Calculated mean nearest-neighbour distance and lattice parameter c for crystals with the hcp structure

We calculated the mean nearest-neighbour distance and lattice parameter c of 15 crystals with the hcp structure with MACE-MPA-0, using MACE, and list them in the table.

| crystal | mean nearest-neighbour distance (Å) | c (Å) |
|---|---|---|
| Yb | 3.8367 | 6.327 |
| Na | 3.7197 | 6.086 |
| Sm | 3.6112 | 5.857 |
| Bi | 3.5391 | 5.839 |
| Pb | 3.5286 | 5.836 |
| Tb | 3.5427 | 5.744 |
| Sb | 3.3657 | 5.544 |
| Zr | 3.1957 | 5.189 |
| Sc | 3.1920 | 5.108 |
| Hf | 3.1318 | 5.058 |
| Mo | 2.7549 | 4.929 |
| Pd | 2.7976 | 4.607 |
| Tc | 2.7094 | 4.359 |
| Os | 2.6859 | 4.327 |
| Cu | 2.5702 | 4.211 |

Crystals with a larger mean nearest-neighbour distance tend to have a larger lattice parameter c as well. Tb and Bi provide a counterexample. The mean nearest-neighbour distance of Tb is larger (3.5427 Å against 3.5391 Å), but the lattice parameter c of Tb is smaller (5.744 Å against 5.839 Å). At 3.8367 Å, the mean nearest-neighbour distance of Yb is the largest in the table. At the other end stands Cu, whose mean nearest-neighbour distance of 2.5702 Å is the smallest.